## Films that contain iridium: work function and density of states near the Fermi level

The table covers 8 films that contain iridium. Each row gives the work function and density of states near the Fermi level as calculated with PW91 in SIESTA. All geometries come from an earlier relaxation with PBEsol.

| crystal | crystal structure | film | work function (eV) | DOS within 0.2 eV of the Fermi level (states/eV per atom) |
|---|---|---|---|---|
| TiIrO4(010) | P2_1/c | 6.9 Å | 6.5 | 0.5 |
| CoIr2(0001) | CdI2 type | 12.7 Å | 5.3 | 1.3 |
| FeCoIr(0001) | – | 12 Å, Ir at the surface | 5.3 | 1.2 |
| PtIrSiGe(100) | Pmn2_1 | 3.6 Å | 4.7 | 0.5 |
| NbIrSi(100) | Pnma | 12.8 Å | 4.6 | 0.4 |
| IrRu(11-20) | WC type | 9.5 Å | 4.5 | 1.4 |
| CoNi2IrSi4(010) | – | 12 Å, Ir at the surface | 4.1 | 0.4 |
| IrMo(11-20) | WC type | 6.9 Å | 4.1 | 1.1 |

Split the table into the 3 crystals that contain silicon and the others: the mean density of states near the Fermi level is 0.4 states/eV per atom for the first group and 1.1 states/eV per atom for the second. I could not find a consistent link between the density of states near the Fermi level and the work function in these data.